### Worked example: band gaps of crystals that contain lead

Below you will find 12 crystals that contain lead, together with their band gaps. These numbers were calculated using GPAW and LDA. A separate method, r2SCAN, was used to relax the crystal structures before these calculations were run. Bear in mind that the mean atomic mass needs no calculation of this kind, since it comes straight from the formula.

| crystal | structure | band gap (eV) | mean atomic mass (u) |
|---|---|---|---|
| PtPb | P6/mmm | 0.000 | 201 |
| CdPb3Te2Se2 | R-3m | 0.440 | 143 |
| Pb8Se5S3 | Pmmm | 0.160 | 134 |
| Ge7Pb5 | C2 | 0.000 | 129 |
| GePb3C2 | Cm | 0.000 | 120 |
| PbS | rock salt | 0.260 | 120 |
| CdPbP2 | P-4m2 | 0.000 | 95 |
| K2SnPbO4 | P-6m2 | 0.958 | 59 |
| Zn2GePb2O8 | C2/m | 0.309 | 57 |
| Ba3Ti2PbO9 | Cmmm | 1.363 | 57 |
| Ti2SnPbO6 | Amm2 | 1.545 | 52 |
| Si3PbO8 | Immm | 2.038 | 35 |

Broadly speaking, where the mean atomic mass is higher, the band gap is smaller. Compared with CdPbP2, CdPb3Te2Se2 has the higher mean atomic mass (143 u against 95 u), yet its band gap of 0.440 eV is larger than the 0.000 eV of CdPbP2. The mean band gap is 1.243 eV for the 5 crystals that contain oxygen, and 0.123 eV for those that do not.